The following entries cover 16 point defects in crystals that contain cobalt. Their maximum shift of a host atom and maximum atomic spin moment are calculated values, obtained with PBEsol in Quantum ESPRESSO.

\begin{tabular}{lrrrr}
\hline
crystal & crystal structure & defect & max. shift of a host atom (Å) & max. spin moment of an atom (μB) \\
\hline
CoNi & R-3m & Co-on-Ni antisite, cell of 32 atoms & 0.005 & 1.7 \\
Co & fcc & Co vacancy, cell of 26 atoms & 0.007 & 1.8 \\
MnFeCo3Ni3 & R-3m & Fe-on-Mn antisite, cell of 32 atoms & 0.017 & 2.8 \\
VAlFeCo & F-43m & Co-on-Fe antisite, cell of 32 atoms & 0.022 & 0.9 \\
FeCo2Ni & I-4m2 & Co vacancy (site 1 of 2), cell of 31 atoms & 0.048 & 2.7 \\
CoNi3Pd4 & R-3m & Pd-on-Co antisite, cell of 32 atoms & 0.057 & 2.1 \\
CoPt & P4/mmm & Pt vacancy, cell of 31 atoms & 0.060 & 2.0 \\
ZrCo2Si2 & I4/mmm & Si-on-Zr antisite, cell of 25 atoms & 0.061 & 0.1 \\
NbCo3 & Cu3Au type & Co-on-Nb antisite, cell of 32 atoms & 0.068 & 2.0 \\
Fe3Co2Ni & P4/mmm & Fe vacancy (next to 8 Co and 6 Fe), cell of 23 atoms & 0.069 & 2.7 \\
Al3CoNiIr & P4mm & Co vacancy, cell of 23 atoms & 0.071 & 0.2 \\
TiCo2 & cubic Laves & Co vacancy, cell of 23 atoms & 0.074 & 0.7 \\
Cr2CoO4 & spinel & Co vacancy, cell of 27 atoms & 0.105 & 2.3 \\
MnGaCo2 & Heusler & Co vacancy, cell of 31 atoms & 0.109 & 2.7 \\
AlCo & R-3m & Al-on-Co antisite, cell of 32 atoms & 0.112 & 0.7 \\
CoO & R-3m & Co vacancy, cell of 27 atoms & 0.185 & 2.3 \\
\hline
\end{tabular}

No crystal in the table exceeds the maximum atomic spin moment of the Fe-on-Mn antisite in MnFeCo3Ni3, which is 2.8 μB, and none falls below that of the Si-on-Zr antisite in ZrCo2Si2, which is 0.1 μB. The values give no sign of a systematic link between the maximum atomic spin moment and the maximum shift of a host atom.